**Results for crystals that contain zirconium: minimum direct gaps**

Calculations with PBE, carried out in CP2K, provide the minimum direct gaps of the 10 crystals that contain zirconium listed below. Structural relaxation was carried out in advance with r2SCAN, not with the method used for the values reported here. The mean atomic mass is not a calculated result. It follows directly from the chemical formula.

```
crystal            minimum direct gap (eV)  mean atomic mass (u)
ZrGeO4 (Pmmn)                         1.12                 37.98
Sr2ZrSnO6 (Fm-3m)                     4.16                 48.12
ZrTiPb2O6 (R3m)                       2.76                 64.95
ZrHfO4 (P-4m2)                        4.47                 55.62
ZrMnO3 (R-3)                          2.36                 38.83
Ba3SrZr2O8 (Amm2)                     3.25                 57.86
ZrTiO4 (P-4m2)                        2.43                 33.85
Zr3Si3N8 (C2)                         1.58                 33.57
ZrO2 (P4_2/nmc)                       4.21                 41.07
ZrTiO4 (R-3m)                         1.83                 33.85
```

Of the crystals in the table, ZrHfO4 has the largest minimum direct gap, at 4.47 eV, and ZrGeO4 has the smallest, at 1.12 eV. As a rule, though not without exceptions, the crystals with the larger minimum direct gap are also those with the higher mean atomic mass. The tendency is not followed by ZrO2 and ZrTiPb2O6. Here ZrO2 has the larger minimum direct gap, 4.21 eV compared with 2.76 eV, while its mean atomic mass of 41.07 u is lower than the value of 64.95 u for ZrTiPb2O6.